The following table covers 11 films with (100) faces that contain gallium and gives their band gap and mean nearest-neighbour distance as calculated with PBEsol in VASP.

| crystal | crystal structure | film | band gap (eV) | mean nearest-neighbour distance (Å) |
|---|---|---|---|---|
| TiGa3(100) | – | 8 Å, Ga at the surface | 0.00 | 2.66 |
| Al6Ga4Ni5(100) | – | 8 Å, Ga at the surface | 0.00 | 2.47 |
| GaSb(100) | I-4m2 | 16.3 Å | 0.00 | 2.80 |
| MgSc2Ga2(100) | P4/mbm | 10.9 Å | 0.00 | 2.73 |
| Ga5Sb4As(100) | I-4 | 4.8 Å | 0.00 | 2.65 |
| Ga3AsP2(100) | I-4m2 | 5.8 Å | 0.17 | 2.36 |
| AlGa4N5(100) | I-4 | 14.1 Å | 0.18 | 1.89 |
| Ga5As2P3(100) | C2 | 8.7 Å | 0.90 | 2.42 |
| Ga3As2P(100) | Pmn2_1 | 7.9 Å | 0.99 | 2.38 |
| SrLaGaO4(100) | I4mm | 3.8 Å | 2.83 | 2.10 |
| AlGaO3(100) | C2/m | 11.7 Å | 3.12 | 1.84 |

- Crystals with a larger band gap mostly have a smaller mean nearest-neighbour distance.
- Ga5As2P3(100) and Ga3AsP2(100) go the other way. Ga5As2P3(100) has the larger band gap, 0.90 eV against 0.17 eV, and still its mean nearest-neighbour distance is larger, 2.42 Å against 2.36 Å.
- Another exception involves Ga3As2P(100) and AlGa4N5(100). Ga3As2P(100) shows the larger band gap, 0.99 eV versus 0.18 eV, but its mean nearest-neighbour distance of 2.38 Å is larger than the 1.89 Å of AlGa4N5(100).
- At 2.80 Å, the mean nearest-neighbour distance of GaSb(100) is the largest in the set. AlGaO3(100) has the smallest, 1.84 Å.